For 15 crystals of space group R-3m we have calculated the elastic constant C12 and volume per atom with PBEsol, using the unnamed plane-wave code, and the results are collected in the following table.

\begin{tabular}{lrr}
\hline
crystal & C12 (GPa) & volume per atom (Å³) \\
\hline
Sn2SeS & 30 & 24.968 \\
CsCd4P3 & 38 & 25.280 \\
RbBiO2 & 49 & 18.273 \\
HgAsSe2 & 58 & 22.273 \\
Hf2AlC & 59 & 16.259 \\
RePbF6 & 62 & 13.792 \\
ThB2C & 67 & 12.090 \\
Ta6Al7 & 97 & 15.893 \\
Mg2GaIn3O8 & 107 & 12.219 \\
Ga4C3 & 108 & 12.251 \\
Al4GaN5 & 118 & 8.502 \\
CdCoO2 & 151 & 10.917 \\
Nb2Fe3Mo & 164 & 13.398 \\
Ti2Co3Ir3 & 179 & 12.757 \\
IrMo & 247 & 14.594 \\
\hline
\end{tabular}

The volume per atom spans a range from 8.502 Å³ for Al4GaN5 up to 25.280 Å³ for CsCd4P3. A larger volume per atom mostly goes together with a lower elastic constant C12 in this table, although some crystals depart from this. Exceptions exist, and IrMo and ThB2C provide one. Although IrMo has the larger volume per atom of the two, 14.594 Å³ against 12.090 Å³, its elastic constant C12 of 247 GPa is higher than that of ThB2C, 67 GPa. Among the 3 crystals that contain gallium, the mean volume per atom is 10.991 Å³. The remaining crystals have a mean of 16.708 Å³.